This table gives calculated values of the minimum direct gap and electron affinity for 13 films that contain silicon. All calculations were carried out with WC in GPAW. Before these calculations, all structures were relaxed using PBEsol.

| crystal | crystal structure | film | minimum direct gap (eV) | electron affinity (eV) |
|---|---|---|---|---|
| SnGeSiC(11-20) | P3m1 | 7.4 Å | 0.3 | 4.3 |
| Si6SO11(10-11) | – | 14 Å, S at the surface | 1.1 | 5.0 |
| Si7C(010) | Cm | 3.6 Å | 0.8 | 4.4 |
| Si2GeN4(010) | P2_1/m | 4.4 Å | 0.8 | 5.2 |
| Si2Sn(100) | I4_1/amd | 4.1 Å, H-capped | 1.2 | 3.5 |
| SiGe(110) | zinc blende | 5.9 Å, H-capped | 1.5 | 3.1 |
| SrAl2Si2(11-20) | P-3m1 | 8.4 Å | 0.8 | 3.2 |
| Si5Sn(010) | Imm2 | 5.9 Å, H-capped | 1.1 | 3.1 |
| Si6SeO11(10-11) | – | 14 Å, Se at the surface | 1.3 | 4.5 |
| SiSn(100) | Ama2 | 6.3 Å, H-capped | 1.4 | 3.3 |
| SiC2(11-20) | P-3m1 | 4.4 Å | 0.2 | 4.5 |
| SiO2(0001) | P3_221 | 9.1 Å | 3.8 | 4.6 |
| SiGeN2O(100) | P2_1 | 9.6 Å | 3.1 | 3.7 |

In this table there is no clear relation between the minimum direct gap and the electron affinity. The minimum direct gap ranges from 0.2 eV for SiC2(11-20) to 3.8 eV for SiO2(0001).